Crystals of three elements and their minimum direct gaps

We calculated the minimum direct gaps of 12 crystals of three elements with G0W0@PBEsol, using VASP 6.6.1, and collected the results in the table. The structures used here come from an earlier relaxation with LDA, a different method. The formula alone determines the mean atomic mass, so that column is not a result of the calculations.

| crystal | minimum direct gap (eV) | mean atomic mass (u) |
|---|---|---|
| Al3BN4 (P3m1) | 6.1 | 18 |
| Ga3AlN4 (P3m1) | 3.8 | 37 |
| SrTiO3 (cubic perovskite) | 3.8 | 37 |
| In3BN4 (P3m1) | 0.7 | 51 |
| TaVO5 (Pm) | 2.7 | 45 |
| HfGeO4 (Cmmm) | 3.6 | 53 |
| GeSnO3 (Amm2) | 4.2 | 48 |
| Ga4AsP3 (P-4m2) | 1.9 | 56 |
| GaIn2P3 (Cm) | 1.5 | 65 |
| ZrHf3O8 (P-4m2) | 6.2 | 63 |
| BaClF (half-Heusler) | 8.6 | 64 |
| GaAlAs2 (P-4m2) | 1.9 | 62 |

Compare the minimum direct gap and mean atomic mass columns: no clear pattern links them. With 6.1 eV and 6.2 eV, Al3BN4 and ZrHf3O8 are close in minimum direct gap, yet their mean atomic mass is quite different, 18 u and 63 u. The minimum direct gap ranges from 0.7 eV for In3BN4 up to 8.6 eV for BaClF.